The table lists the band gaps of 13 crystals that contain hafnium, calculated with G0W0@PBE in VASP. Structural relaxation preceded these calculations and used PBE+D3(BJ). The column of mean atomic mass is taken from the formula of each crystal.

```
crystal     structure  mean atomic mass (u)  band gap (eV)
HfPtSe2S2       P-3m1                    99            0.5
ZrHf2Se5S        P3m1                    97            1.0
HfS2             Pa-3                    81            1.1
HfPtSe2S2        P2/m                    99            1.2
ZrHf3Se4S4       P3m1                    89            1.2
ZrHf2TiS8        P2/m                    63            1.2
Hf3SeS5          P3m1                    86            1.2
Hf2PtSnS8        P2/m                    77            1.4
Hf4SeS7          P3m1                    85            1.5
ZrHf2S6           R-3                    71            1.6
HfSnO4          P-3m1                    60            3.7
HfSb2H2O6       P-3m1                    47            4.7
HfO2        CdI2 type                    70            6.3
```

Of the crystals listed, HfO2 has the largest band gap, at 6.3 eV, and HfPtSe2S2 (P-3m1) the smallest, at 0.5 eV. The mean atomic mass mostly falls as the band gap rises across the table. Hf4SeS7 runs against this: its band gap is larger than that of ZrHf2TiS8 (1.5 eV against 1.2 eV), yet its mean atomic mass is higher (85 u against 63 u).

Some of these crystals exist only on paper, and calculations of this kind do not show which of them can be made.